For 7 crystals that contain cobalt, density and volume per atom were calculated with MS0 using VASP. The results are given below.

```
crystal     structure  density (g/cm³)  volume per atom (Å³)
Nb3V3CoRh          R3            8.389                14.682
TaCo3      Cu3Au type           12.904                11.509
Al2CoCu          Cmme            6.072                12.063
V6CoRh           Pm-3            7.557                12.841
HfCo2Si2       I4/mmm            9.059                12.925
Co2Sn3Pb         Fmm2           10.331                18.248
Nb6CoRh          Pm-3            9.085                16.434
```

Volume per atom and density show no consistent connection in these data. Dividing the mean atomic mass (in u) by the volume per atom (in Å³) gives the density in u/Å³. A factor of 1.6605 converts this to g/cm³. Of all entries, Co2Sn3Pb shows the largest volume per atom (18.248 Å³) and TaCo3 the smallest (11.509 Å³).